## Calculated maximum atomic spin moment and mean nearest-neighbour distance for crystals that contain cadmium

This table records the maximum atomic spin moment and mean nearest-neighbour distance obtained for 8 crystals that contain cadmium. All values were calculated with PBE in VASP.

```
crystal       structure  max. spin moment of an atom (μB)  mean nearest-neighbour distance (Å)
MnCdO2               Cm                               4.3                                2.081
Mn2ZnCd3O6           Cm                               4.3                                2.069
BaSr2CdFe2O6         Cm                               2.9                                2.125
CdCo2O3              Cm                               2.6                                2.002
PrCd3              R-3m                               2.2                                3.181
Zn2CdNiO4            Cm                               1.6                                2.011
CdNiSe2             R3m                               0.7                                2.437
CdCu2SnO4          P4mm                               0.1                                2.038
```

The maximum atomic spin moment showed no clear dependence on mean nearest-neighbour distance across the table. The mean nearest-neighbour distance of Mn2ZnCd3O6 (2.069 Å) was close to that of CdCu2SnO4 (2.038 Å). Their maximum atomic spin moment, however, was clearly different, at 4.3 μB and 0.1 μB.